### Computed formation energy, volume per atom and density of states near the Fermi level: crystals that contain antimony

In this example we computed the formation energy, volume per atom and density of states near the Fermi level of 12 crystals that contain antimony. Every calculation used LDA and was run in GPAW.

| crystal | formation energy (eV/atom) | volume per atom (Å³) | DOS within 0.2 eV of the Fermi level (states/eV per atom) |
|---|---|---|---|
| GaInSb2 (R3m) | −0.099 | 30.4 | 0.02 |
| GaBSb2 (P3m1) | 0.294 | 22.1 | 0.10 |
| Li3Sb (Cu3Au type) | −0.492 | 17.1 | 0.45 |
| Ni3Sn2Sb2 (Cm) | −0.270 | 17.2 | 0.40 |
| Al2InSbP2 (P3m1) | −0.275 | 23.9 | 0.14 |
| AuPdSnSb (P3m1) | −0.345 | 20.8 | 0.39 |
| AlBSbAs (P3m1) | 0.347 | 19.9 | 0.25 |
| TaMoSb2Cl2 (P-6m2) | −0.457 | 20.1 | 0.57 |
| BeGeSb2 (R3m) | 0.091 | 24.2 | 0.13 |
| TiRuSb (half-Heusler) | −0.453 | 18.3 | 1.43 |
| GaSb (Immm) | 0.009 | 22.1 | 0.38 |
| Ba2TiSbS6 (P-3m1) | −1.405 | 23.0 | 0.16 |

As a rule, a larger volume per atom went along with a lower density of states near the Fermi level in this table. The rule was a tendency, and it had exceptions. The trend breaks for Al2InSbP2 and GaBSb2. Although the volume per atom of Al2InSbP2 is larger (23.9 Å³, compared with 22.1 Å³ for GaBSb2), the density of states near the Fermi level of Al2InSbP2 is higher (0.14 states/eV per atom, compared with 0.10 states/eV per atom). It was also useful to average by group. For the 3 crystals that contain gallium, the mean volume per atom came to 24.9 Å³, compared with 20.5 Å³ for the remaining crystals. Of all the crystals, GaInSb2 had the largest volume per atom (30.4 Å³), while Li3Sb had the smallest (17.1 Å³).

We should add that not every crystal in this list is known to be makeable. Calculations like ours do not show this, and some of the crystals exist only on paper.